We start with 11 crystals that contain chlorine. Their band gaps were calculated with LDA in FLEUR MaX-R8.1, and the table shows the results. Before these calculations, the structures had been relaxed with another method, PBEsol. The column with the mean atomic mass follows from the formula alone, not from the calculations.

```json
[
  {"crystal": "BaSrSbCl (P4/mmm)", "band gap (eV)": 0.00, "mean atomic mass (u)": 95.54},
  {"crystal": "BiCl3 (ReO3 type)", "band gap (eV)": 1.01, "mean atomic mass (u)": 78.83},
  {"crystal": "SnPbPCl (P2/m)", "band gap (eV)": 0.00, "mean atomic mass (u)": 98.08},
  {"crystal": "Cs2NaYCl6 (Fm-3m)", "band gap (eV)": 4.93, "mean atomic mass (u)": 59.04},
  {"crystal": "BaClF (P4/nmm)", "band gap (eV)": 5.10, "mean atomic mass (u)": 63.93},
  {"crystal": "CaClF (P4/nmm)", "band gap (eV)": 5.37, "mean atomic mass (u)": 31.51},
  {"crystal": "CsCuCl3 (P6_3/mmc)", "band gap (eV)": 0.00, "mean atomic mass (u)": 60.56},
  {"crystal": "Cs2TeCl6 (Fm-3m)", "band gap (eV)": 2.51, "mean atomic mass (u)": 67.35},
  {"crystal": "KCl (rock salt)", "band gap (eV)": 4.81, "mean atomic mass (u)": 37.27},
  {"crystal": "LiCu2Ag2Cl5 (Cm)", "band gap (eV)": 0.80, "mean atomic mass (u)": 52.70},
  {"crystal": "Ag3Cl2F (I4/mmm)", "band gap (eV)": 0.36, "mean atomic mass (u)": 68.92}
]
```

As a rule, though not without exceptions, the crystals whose mean atomic mass is higher have a smaller band gap. Look at BiCl3 and CsCuCl3 to see that the rule is not strict: BiCl3 has a higher mean atomic mass (78.83 u against 60.56 u), but a larger band gap (1.01 eV against 0.00 eV). The band gaps here come from LDA, which usually gives values smaller than measured ones.